### Calculated density of states near the Fermi level and formation energy of crystals that contain tin

For this exercise we take 8 crystals that contain tin and tabulate their density of states near the Fermi level and formation energy, values that were calculated with PBE using ABINIT. The mean atomic mass in the table is not a result of the calculations but follows directly from the formula.

<table>
<tr><th>crystal</th><th>structure</th><th>mean atomic mass (u)</th><th>DOS within 0.2 eV of the Fermi level (states/eV per atom)</th><th>formation energy (eV/atom)</th></tr>
<tr><td>GeSn2Pb</td><td>Pmm2</td><td>129.31</td><td>0.17</td><td>0.131</td></tr>
<tr><td>MnPtSn</td><td>half-Heusler</td><td>122.91</td><td>0.65</td><td>-0.358</td></tr>
<tr><td>Co2NiSn6</td><td>P-3m1</td><td>98.76</td><td>0.44</td><td>-0.094</td></tr>
<tr><td>TaSnS2</td><td>P6_3/mmc</td><td>90.94</td><td>0.33</td><td>-0.863</td></tr>
<tr><td>Cu3Sn</td><td>Cu3Au type</td><td>77.34</td><td>0.30</td><td>0.051</td></tr>
<tr><td>CoCu2Sn</td><td>P4/mmm</td><td>76.18</td><td>0.66</td><td>0.084</td></tr>
<tr><td>HfSnS4</td><td>Cmmm</td><td>70.91</td><td>0.08</td><td>-0.831</td></tr>
<tr><td>ZrAl2Sn</td><td>Pmm2</td><td>65.97</td><td>0.42</td><td>-0.179</td></tr>
</table>

If we compare the formation energy with the density of states near the Fermi level, no clear pattern emerges from these crystals.